Computed mean nearest-neighbour distance and density of selected crystals that contain tungsten

The following table summarises mean nearest-neighbour distance and density for 11 crystals that contain tungsten. The values were computed in MACE at the MACE-MPA-0 level. The mean atomic mass is not a result of the calculations but follows from the formula.

| crystal | structure | mean atomic mass (u) | mean nearest-neighbour distance (Å) | density (g/cm³) |
|---|---|---|---|---|
| TiNbCo9W | P4mm | 71.25 | 2.538 | 9.953 |
| ZrWSi | P-62m | 101.05 | 2.629 | 10.025 |
| TiCo6W | P4/mmm | 73.16 | 2.536 | 10.369 |
| WB2 | P6_3/mmc | 68.49 | 1.937 | 12.215 |
| HfFe2W | P4/mmm | 118.50 | 2.621 | 13.720 |
| Hf3Ta2WN6 | P-6 | 97.10 | 2.135 | 13.817 |
| TiW2 | Cmmm | 138.52 | 2.719 | 14.313 |
| TaWSi | Ima2 | 130.96 | 2.543 | 14.479 |
| TaNbW2 | P2/m | 160.38 | 2.801 | 15.666 |
| W5Mo2 | C2/m | 158.73 | 2.742 | 16.552 |
| TaW2 | Fmmm | 182.88 | 2.754 | 18.112 |

Of the crystals listed, TaNbW2 has the largest mean nearest-neighbour distance, at 2.801 Å, and WB2 the smallest, at 1.937 Å. Crystals with a higher mean atomic mass tend to have a larger mean nearest-neighbour distance as well, though not without exceptions. One departure from this is found for Hf3Ta2WN6 compared with TiNbCo9W. The mean atomic mass is higher for Hf3Ta2WN6 (97.10 u against 71.25 u), but the mean nearest-neighbour distance is smaller (2.135 Å against 2.538 Å).